# Crystals that contain carbon: density and mean nearest-neighbour distance

Here we have calculated the density and mean nearest-neighbour distance for 10 crystals that contain carbon, using r2SCAN+rVV10 as the method and VASP 6.6.1 as the program, and collected the results in a table. We should keep in mind that the mean atomic mass is fixed by the formula and is therefore not a calculated result.

\begin{tabular}{lrrr}
\hline
crystal & mean atomic mass (u) & density (g/cm³) & mean nearest-neighbour distance (Å) \\
\hline
SiC3 (P-6m2) & 16 & 2.14 & 1.629 \\
VBC2 (P6\_3mc) & 21 & 3.97 & 1.732 \\
Si3C (P-4m2) & 24 & 2.73 & 2.058 \\
TiSiC2 (Pmm2) & 25 & 3.69 & 1.784 \\
ZrSi4Ge2C3 (R3m) & 38 & 4.53 & 2.103 \\
Se2C (CdI2 type) & 57 & 5.59 & 2.252 \\
Se2C (P4\_2/mnm) & 57 & 3.14 & 1.694 \\
RbOs2C6 (Fd-3m) & 60 & 5.27 & 2.187 \\
Sn2CS2 (I4/mmm) & 63 & 5.76 & 2.397 \\
ZrHf3Al2C2 (P3m1) & 88 & 8.80 & 2.445 \\
\hline
\end{tabular}

If we sort the table by mean nearest-neighbour distance, ZrHf3Al2C2 comes out on top with 2.445 Å, and SiC3 sits at the bottom with 1.629 Å. There is a clear trend between the mean nearest-neighbour distance and the density. On the whole, the crystals with a larger mean nearest-neighbour distance also show a higher density. Not every pair follows the trend, however. Si3C has a larger mean nearest-neighbour distance than VBC2, with 2.058 Å compared with 1.732 Å, but its density of 2.73 g/cm³ is lower than the 3.97 g/cm³ of VBC2.